Maximum shift of a host atom and defect formation energy of oxygen vacancies in crystals that contain oxygen

The values in the following table are the maximum shift of a host atom and defect formation energy of 17 oxygen vacancies in crystals that contain oxygen. I obtained them from SevenNet-0 calculations carried out in SevenNet 0.13.0.

```
crystal     crystal structure                                                                            defect  max. shift of a host atom (Å)  defect formation energy (eV)
SiGeSn2O8                Cmm2                                         O vacancy (site 1 of 4), cell of 23 atoms                           0.71                         3.934
Mg2Ga3InO8               R-3m                         O vacancy (next to 2 Ga, 1 In and 1 Mg), cell of 27 atoms                           0.55                         5.101
SiGeO4                 C222_1                                         O vacancy (site 1 of 2), cell of 23 atoms                           0.50                         4.252
ZnGa2O4                spinel                                                       O vacancy, cell of 27 atoms                           0.45                         5.446
Al3GaO6                    R3                                         O vacancy (site 2 of 2), cell of 39 atoms                           0.45                         7.133
Al2SiO5                  Pnnm                                         O vacancy (site 2 of 4), cell of 31 atoms                           0.37                         6.373
SiO2                       P1                                         O vacancy (site 3 of 8), cell of 23 atoms                           0.35                         5.786
Ta2O5                    Cmmm  O vacancy (site 1 of 3), −1% biaxial strain in the (001) plane, cell of 27 atoms                           0.31                         0.934
Zr3HfO8                 P-4m2                                         O vacancy (site 3 of 4), cell of 47 atoms                           0.29                         5.484
Ba2ZrSnO6               Fm-3m                                                       O vacancy, cell of 39 atoms                           0.27                         4.536
TiIrO4                   Cmmm                               O vacancy (next to 2 Ir and 1 Ti), cell of 23 atoms                           0.27                         2.687
ZnCdO2                   P3m1                                        O vacancy (next to 4 Zn), cell of 31 atoms                           0.26                         3.858
Ta6O                     C2/m                                                       O vacancy, cell of 27 atoms                           0.25                         0.529
ZrHf3O8                  Amm2                                         O vacancy (site 1 of 6), cell of 23 atoms                           0.20                         6.696
Sr2TiNbO6              P4/mmm                                        O vacancy (next to 2 Nb), cell of 29 atoms                           0.19                         5.489
Ti6NO2                  P-31m                                                       O vacancy, cell of 26 atoms                           0.06                         5.389
MgO               zinc blende                                                       O vacancy, cell of 31 atoms                           0.00                         6.125
```

The largest maximum shift of a host atom in the table belongs to the O vacancy in SiGeSn2O8 (0.71 Å), the smallest to the O vacancy in MgO (0.00 Å). In this table the maximum shift of a host atom and the defect formation energy show no clear relation. Among the crystals that contain silicon, 4 in all, the maximum shift of a host atom averages 0.48 Å. The remaining crystals average 0.27 Å.

All defects here are neutral. Their energies refer to atoms exchanged with the pure elements.